## Density and volume per atom for a set of crystals of two elements

Using optPBE-vdW in VASP, we obtain the density and volume per atom of 15 crystals of two elements. The table below lists the results. The column for mean atomic mass comes from the formula alone and not from the calculations.

| crystal | structure | density (g/cm³) | volume per atom (Å³) | mean atomic mass (u) |
|---|---|---|---|---|
| Au3Sn | P6_3/mmc | 14.58 | 20.204 | 177.41 |
| NbN | NiAs type | 8.20 | 10.830 | 53.46 |
| TaW | Fd-3m | 17.70 | 17.112 | 182.39 |
| TaSi2 | Fddd | 8.70 | 15.080 | 79.04 |
| InN | wurtzite | 6.59 | 16.233 | 64.41 |
| AlN | P4_2/mnm | 3.06 | 11.104 | 20.49 |
| ZrTi | P-3m1 | 5.66 | 20.420 | 69.55 |
| WTe2 | R3m | 8.94 | 27.186 | 146.35 |
| Cu2Pd | I4/mmm | 9.71 | 13.309 | 77.84 |
| VW | Fd-3m | 13.10 | 14.879 | 117.39 |
| WTe2 | P6_3/mmc | 9.00 | 26.992 | 146.35 |
| WS2 | P6_3/mmc | 7.26 | 18.902 | 82.65 |
| In2S3 | R-3c | 4.67 | 23.192 | 65.16 |
| CdO | CsCl type | 8.34 | 12.786 | 64.20 |
| CO | rock salt | 2.88 | 8.067 | 14.00 |

- WTe2 (R3m) has the largest volume per atom in the table, 27.186 Å³, and CO has the smallest, 8.067 Å³.
- The table shows a general tendency for the volume per atom to increase along with the mean atomic mass, although not in every case.
- Compared with In2S3, VW has a higher mean atomic mass, 117.39 u against 65.16 u, but a volume per atom that is smaller, 14.879 Å³ against 23.192 Å³.